Calculated change in volume per atom and distance to the site's neighbours of point defects in crystals that contain silver

What follows is a table of 12 point defects in crystals that contain silver with their change in volume per atom and distance to the site's neighbours, each value calculated with PET-OMat-S in UPET.

```
crystal      crystal structure                      defect  change in volume (%)  mean distance to neighbours (Å)
AlGaAg2Se4                 I-4  Sn-doped, cell of 32 atoms                 2.334                             2.67
GaAgSe2                  I-42d                    6.25% Sb                 1.279                             2.66
CuAgHgGeTe4                I-4  In-doped, cell of 32 atoms                 0.995                             2.82
CrAgSe2                    R3m  Cl-doped, cell of 28 atoms                 0.704                             2.98
Al3Ag                     C2/m  Ge-doped, cell of 36 atoms                 0.395                             2.91
EuAg4Sb2                  R-3m                      25% Au                -0.178                             2.91
LiTa2AgO6                   R3  Mo-doped, cell of 40 atoms                -0.256                             2.00
InAgS2                    P3m1  Si-doped, cell of 36 atoms                -1.022                             2.20
NaAgSn                P6_3/mmc  Al-doped, cell of 36 atoms                -1.028                             3.09
Ag                    P6_3/mmc                    6.25% Pt                -1.122                             2.91
VAg3O4                    C2/c  Mg-doped, cell of 32 atoms                -1.349                             2.06
Ag2Te                   P2_1/c  As-doped, cell of 24 atoms                -2.140                             2.79
```

I looked for a link between the distance to the site's neighbours and the change in volume per atom, but within this table there is none that stands out.